Listed below are 14 films with (010) faces with their density of states near the Fermi level, mean nearest-neighbour distance and surface energy, as computed with PBEsol in GPAW 26.7.0.

\begin{tabular}{lrrrrr}
\hline
crystal & crystal structure & film & DOS within 0.2 eV of the Fermi level (states/eV per atom) & mean nearest-neighbour distance (Å) & surface energy (J/m²) \\
\hline
TiIrSi2(010) & Pmc2\_1 & 13.9 Å & 0.644 & 2.3964 & 1.82 \\
PdPt5Ge3(010) & Amm2 & 5.8 Å & 0.530 & 2.4657 & 1.64 \\
TiB(010) & Pnma & 9.1 Å & 0.615 & 2.0244 & 3.48 \\
Ti2CN(010) & Cmmm & 10.6 Å & 0.328 & 2.0623 & 1.66 \\
Ce2ZnCu3(010) & Cm & 4.4 Å & 2.588 & 2.4850 & 1.41 \\
Ga(010) & Cmce & 11.5 Å & 0.566 & 2.5958 & 1.01 \\
TaW(010) & Cmmm & 13.7 Å & 0.818 & 2.7352 & 3.01 \\
HfTiCrN3(010) & Imm2 & 4.3 Å & 0.417 & 2.0831 & 1.35 \\
TaNb3O8(010) & Cmmm & 7.0 Å & 0.675 & 1.9368 & 1.06 \\
TiTaAl2C4(010) & C2/m & 4.6 Å & 0.496 & 2.1046 & 3.08 \\
WMoSi4(010) & Cmmm & 7.8 Å & 0.505 & 2.5330 & 2.65 \\
Mn2GaB(010) & Pmn2\_1 & 6.5 Å & 0.552 & 2.0948 & 1.74 \\
NaHfGa8(010) & C2/m & 4.5 Å & 0.451 & 2.7503 & 0.70 \\
PtSi(010) & Pnma & 3.6 Å & 0.627 & 2.4328 & 1.39 \\
\hline
\end{tabular}

The density of states near the Fermi level does not vary in any consistent way with the mean nearest-neighbour distance among these crystals. PdPt5Ge3(010) and Ce2ZnCu3(010) differ little in mean nearest-neighbour distance, 2.4657 Å compared with 2.4850 Å, but considerably in density of states near the Fermi level, 0.530 states/eV per atom compared with 2.588 states/eV per atom. The density of states near the Fermi level ranges from 0.328 states/eV per atom for Ti2CN(010) to 2.588 states/eV per atom for Ce2ZnCu3(010).